## Defect formation energy and gap between filled and empty levels of point defects in crystals that contain nitrogen

Here we compare 11 point defects in crystals that contain nitrogen by their defect formation energy and gap between filled and empty levels. All values come from calculations with PBEsol in VASP.

\begin{tabular}{lrrrr}
\hline
crystal & crystal structure & defect & defect formation energy (eV) & gap between filled and empty levels (eV) \\
\hline
Al4GaInN6 & Cm & In-on-Al antisite (site 2 of 4), cell of 36 atoms & 3.400 & 2.307 \\
ZnGeN2 & P3m1 & H interstitial, cell of 37 atoms & 0.493 & 0.000 \\
Sc2AlInN4 & R-3m & Sc-on-In antisite, cell of 32 atoms & -4.663 & 1.095 \\
Si3Sn3N8 & Pm & Xe interstitial, cell of 29 atoms & 3.446 & 1.333 \\
SiGe4SnN8 & C2/m & Sn-on-Ge antisite (4-fold site), cell of 28 atoms & 0.733 & 1.557 \\
YInN2 & R-3m & O interstitial, cell of 29 atoms & 0.104 & 1.673 \\
AlBN2 & P3m1 & Al vacancy, −1\% biaxial strain in the (0001) plane, cell of 35 atoms & 7.574 & 0.017 \\
AlGa2PN2 & Cm & P interstitial, cell of 25 atoms & 3.293 & 0.000 \\
Y2Sc2AlN5 & R-3m & Sc-on-Y antisite, cell of 30 atoms & -0.600 & 0.135 \\
Sc3AlN4 & Pmmm & Sc-on-Al antisite, +0.75\% biaxial strain in the (100) plane, cell of 32 atoms & -1.915 & 0.090 \\
Al3InAs3N & Cm & In-on-As antisite (site 1 of 2), cell of 32 atoms & 2.288 & 0.000 \\
\hline
\end{tabular}

The defect formation energy ranges from −4.663 eV for the Sc-on-In antisite in Sc2AlInN4 to 7.574 eV for the Al vacancy in AlBN2. Knowing the gap between filled and empty levels of a crystal in this table tells us little about its defect formation energy. Splitting the table, we find a mean defect formation energy of −2.393 eV for the 3 crystals that contain scandium and of 2.666 eV for all others. The calculations treat the defects as neutral and take the pure elements as the source and sink of exchanged atoms.